Data on density and volume per atom for crystals that contain antimony

For 9 crystals that contain antimony, the density and volume per atom were calculated with LDA using VASP 6.6.1 and are given below. The mean atomic mass is not a calculated result but follows from the chemical formula.

| crystal | structure | density (g/cm³) | volume per atom (Å³) | mean atomic mass (u) |
|---|---|---|---|---|
| B4Sb3P | P-43m | 5.75 | 15.863 | 55 |
| Pd3Sb | I-4 | 11.27 | 16.243 | 110 |
| HgPd2Sb | Heusler | 12.80 | 17.364 | 134 |
| Zn2Si2SbAs3 | C2 | 4.98 | 22.229 | 67 |
| Al3SbP2 | P3m1 | 3.21 | 22.788 | 44 |
| AlGa3Sb4 | Pc | 5.35 | 28.041 | 90 |
| Sb2Te | P-3m1 | 6.79 | 30.248 | 124 |
| GaInSb2 | Pmn2_1 | 5.80 | 30.630 | 107 |
| In3Sb2As | I-4m2 | 5.81 | 31.567 | 110 |

A higher density mostly goes with a higher mean atomic mass. B4Sb3P departs from this trend: its density of 5.75 g/cm³ exceeds the 4.98 g/cm³ of Zn2Si2SbAs3, yet its mean atomic mass of 55 u is lower than the 67 u of Zn2Si2SbAs3.

Density is mean atomic mass divided by volume per atom. For Zn2Si2SbAs3, the volume per atom of 22.229 Å³, against 15.863 Å³ for B4Sb3P, more than offsets its heavier atoms, making it the less dense crystal. B4Sb3P (density 5.75 g/cm³, mean atomic mass 55 u) and In3Sb2As (density 5.81 g/cm³, mean atomic mass 110 u) match in density but not in mean atomic mass. A slight underestimate of volume is common with LDA. The resulting densities therefore lie a little above experiment.